# Overview of mean nearest-neighbour distance, density and elastic constant C13 in crystals that contain oxygen

The table lists the mean nearest-neighbour distance, density and elastic constant C13 of 19 crystals that contain oxygen, calculated with PET-OMAD-S in UPET 0.3.1.

```
crystal,mean nearest-neighbour distance (Å),density (g/cm³),C13 (GPa)
ReMoO6 (P6/mmm),1.88,5.343,35.22
VWCO (P3m1),1.92,9.550,246.74
Li2TaNbO6 (R-3),1.98,6.031,102.22
MgZnO2 (R3m),1.97,4.256,82.68
Li2NbBiO6 (R-3),1.97,6.097,89.17
GaCuO2 (P6_3/mmc),1.88,6.289,102.41
Ca4P2O (I4/mmm),2.50,2.682,29.88
IrO2 (rutile),1.95,11.792,202.62
GeO2 (rutile),1.88,6.149,164.65
BPO4 (I-4),1.48,2.733,41.99
Al2O3 (R-3c),1.86,3.950,119.55
KO (P6_3/mmc),2.12,2.593,16.60
InCuO2 (P6_3/mmc),1.91,6.395,101.67
NbWCO (P3m1),2.01,10.089,226.69
Sr2ScVO6 (P4/mmm),2.07,5.000,74.52
RbLaO2 (R-3m),2.59,5.542,12.34
LaYO3 (P-6m2),2.31,4.431,54.65
ScAgO2 (P6_3/mmc),2.07,5.667,86.59
CuScO2 (P6_3/mmc),1.89,4.648,103.04
```

VWCO shows the highest elastic constant C13 in the table (246.74 GPa). The lowest elastic constant C13 belongs to RbLaO2 (12.34 GPa). In general, a higher elastic constant C13 goes with a higher density in this table. The tendency does not hold for Al2O3 and RbLaO2. Although Al2O3 has a higher elastic constant C13 (119.55 GPa against 12.34 GPa), its density is lower (3.950 g/cm³ against 5.542 g/cm³).

The calculations say nothing about whether all of these crystals can be made, and some of them exist only on paper.